# Calculated change in volume per atom, substitution energy and distance to the site's neighbours for point defects in crystals that contain scandium

Below are the change in volume per atom, substitution energy and distance to the site's neighbours of 10 point defects in crystals that contain scandium, all computed with PET-OMat-S using UPET 0.3.1.

```
crystal    crystal structure                      defect  change in volume (%)  substitution energy (eV)  mean distance to neighbours (Å)
ScAl3N4                 Pmm2  Pb-doped, cell of 32 atoms                  3.40                       5.2                            2.187
Sc2Ge2O7                C2/m  Bi-doped, cell of 33 atoms                  2.35                       3.9                            2.124
Sc3In2N5                C2/m  Ca-doped, cell of 30 atoms                  1.53                       2.4                            2.396
YScAl4N6                  Cm   S-doped, cell of 36 atoms                  3.16                       1.3                            2.333
ScInS2              P6_3/mmc  Te-doped, cell of 32 atoms                  3.27                       1.0                            2.951
ScInTe2                  R3m  As-doped, cell of 28 atoms                 −1.74                       0.9                            2.739
ScAl2InN4                I-4  Sn-doped, cell of 32 atoms                 −0.36                       0.4                            2.120
ScAl2            cubic Laves  Hf-doped, cell of 24 atoms                 −0.75                       0.2                            3.161
ScNi2            cubic Laves  Al-doped, cell of 24 atoms                  1.55                      −0.5                            2.435
ScInN2                P4/mmm  Si-doped, cell of 32 atoms                 −2.01                      −1.1                            2.077
```

Crystals with a higher substitution energy mostly have a larger change in volume per atom as well. As-doped ScInTe2 goes against this: its substitution energy is higher than that of Al-doped ScNi2 (0.9 eV against −0.5 eV), yet its change in volume per atom is smaller (−1.74 % against 1.55 %). A further exception: with 3.9 eV against 1.0 eV, Bi-doped Sc2Ge2O7 has a higher substitution energy than Te-doped ScInS2, yet a smaller change in volume per atom (2.35 % against 3.27 %). Of all entries, Pb-doped ScAl3N4 has the largest change in volume per atom (3.40 %) and Si-doped ScInN2 the smallest change in volume per atom (−2.01 %).